Point defects in crystals that contain germanium: calculated distance to the site's neighbours and maximum gap near the Fermi level

For 9 point defects in crystals that contain germanium, we calculated the distance to the site's neighbours and maximum gap near the Fermi level with PBEsol, using GPAW 26.7.0, and collect the results in the following table.

```
crystal    crystal structure                      defect  mean distance to neighbours (Å)  max. gap near the Fermi level (eV)
GeS2                       –             12.5% In, sheet                             2.46                                1.41
GeSnSe2S2                  –             16.7% Ga, sheet                             2.55                                0.31
ZrHfGe2O8              I-4m2  Al-doped, cell of 36 atoms                             1.76                                4.01
SiGe                      Cm   P-doped, cell of 36 atoms                             2.39                                0.34
SiGe3C4                   Cm                    16.7% Sb                             2.12                                2.01
Ge2TeS                   R3m                    14.3% Bi                             2.92                                0.32
Si3Ge                   C2/m  Al-doped, cell of 32 atoms                             2.44                                0.35
Si9Ge5                   R3m  As-doped, cell of 42 atoms                             2.43                                0.39
GeSnO4               P-42_1m  Bi-doped, cell of 24 atoms                             2.16                                0.41
```

Of all entries, Al-doped ZrHfGe2O8 shows the largest maximum gap near the Fermi level, at 4.01 eV, while GeSnSe2S2 with 16.7% Ga shows the smallest maximum gap near the Fermi level, at 0.31 eV. Looking down the table, one sees that the maximum gap near the Fermi level mostly runs opposite to the distance to the site's neighbours: crystals with a larger distance to the site's neighbours usually have a smaller maximum gap near the Fermi level.

GeS2 with 12.5% In is an exception to this trend: its distance to the site's neighbours is larger than that of P-doped SiGe (2.46 Å against 2.39 Å), yet its maximum gap near the Fermi level is larger (1.41 eV against 0.34 eV). SiGe3C4 with 16.7% Sb and Bi-doped GeSnO4 have nearly the same distance to the site's neighbours (2.12 Å and 2.16 Å), but their maximum gap near the Fermi level differs clearly: 2.01 eV for SiGe3C4 with 16.7% Sb and 0.41 eV for Bi-doped GeSnO4.